# Computed lattice parameter a, minimum direct gap and Young's modulus for crystals of space group Immm that contain selenium

This table gathers 7 crystals of space group Immm that contain selenium and gives the lattice parameter a, minimum direct gap and Young's modulus of each, as PBEsol predicts them in VASP 6.6.1.

| crystal | a (Å) | minimum direct gap (eV) | Young's modulus (GPa) |
|---|---|---|---|
| Ba5Se4S | 4.5976 | 1.9 | 58.9 |
| Pb3SeS2 | 4.2183 | 0.2 | 80.1 |
| Mg2SnSe3 | 3.9634 | 0.9 | 84.0 |
| Mg3Te2Se | 4.0622 | 0.5 | 87.7 |
| Ca5Se4S | 4.1189 | 2.2 | 88.0 |
| Mg3Zn2Se5 | 3.8068 | 0.4 | 95.9 |
| Mg5Se4S | 3.8123 | 1.8 | 112.9 |

Crystals with a higher Young's modulus mostly have a smaller lattice parameter a. With a Young's modulus of 88.0 GPa, Ca5Se4S outranks Mg2SnSe3 at 84.0 GPa. Its lattice parameter a, however, comes out larger: 4.1189 Å for Ca5Se4S against 3.9634 Å for Mg2SnSe3.